The table lists the surface energy and mean nearest-neighbour distance of 15 films with (110) faces, as calculated with PBEsol in GPAW 26.7.0.

```
crystal        crystal structure    film  surface energy (J/m²)  mean nearest-neighbour distance (Å)
Ca(110)                      fcc   9.6 Å                  0.597                               3.8128
KCl(110)               rock salt   8.8 Å                  0.272                               3.0267
GeSnTe2(110)              P4/mmm   9.2 Å                  0.276                               2.9344
LuYAgOs(110)               F-43m   9.7 Å                  1.417                               2.8424
W(110)                       bcc  13.4 Å                  3.543                               2.6860
ZnSnSb2(110)               I-42d   8.9 Å                  0.544                               2.6629
AlSb(110)            zinc blende   6.5 Å                  0.664                               2.6609
MnZn2Au(110)              P4/mmm   5.9 Å                  1.453                               2.6320
Ir(110)                      fcc   8.1 Å                  3.304                               2.6001
NaLiCl2(110)              P4/mmm  10.7 Å                  0.132                               2.5759
CsBrF(110)                I4/mmm   9.1 Å                  0.086                               2.5708
MgNi(110)              CsCl type  12.8 Å                  1.323                               2.5680
MnFeNiPd(110)               Pmm2   6.4 Å                  1.955                               2.4786
MnCo2Si(110)             Heusler   7.9 Å                  2.471                               2.3569
YInN2(110)                P4/mmm   7.1 Å                  0.953                               2.3193
```

Within this set, the mean nearest-neighbour distance gives no clear indication of the surface energy. Ir(110) and NaLiCl2(110) have nearly the same mean nearest-neighbour distance (2.6001 Å and 2.5759 Å), but clearly different values of surface energy (3.304 J/m² and 0.132 J/m²).